## Maximum atomic spin moments for a set of crystals that contain aluminium

The following 12 crystals that contain aluminium were calculated with LAK in VASP, and the table gives their maximum atomic spin moments. The calculations were performed on structures previously relaxed with r2SCAN. Mean atomic masses in the table are derived from the formulae, not from the calculations.

```
crystal,structure,mean atomic mass (u),max. spin moment of an atom (μB)
Al6CoPtIr4,P4/mmm,98.73,1.01
TiAlAg2,P4/mmm,72.65,0.95
Al2FeCo4W,R-3m,66.17,3.11
AlCoRu,half-Heusler,62.33,2.15
CrAl2FeCo4,R-3m,49.69,2.95
Ti2Al5Ag,Amm2,42.31,0.36
AlInFe4B4,Cmmm,40.84,1.70
LaAl2FeO6,P4/mmm,34.47,3.99
Sc2Al3InCu3O12,Cm,31.82,0.70
AlCo2O4,Imma,29.83,3.02
Sc3AlCu2O8,R-3m,29.78,0.73
YTiAl2O6,R3,28.67,0.81
```

The maximum atomic spin moment and the mean atomic mass show no consistent trend with respect to each other here. The 4 crystals that contain iron have a mean maximum atomic spin moment of 2.94 μB. For the others the mean is 1.22 μB. In this table the maximum atomic spin moment is largest for LaAl2FeO6 and smallest for Ti2Al5Ag, with values of 3.99 μB and 0.36 μB.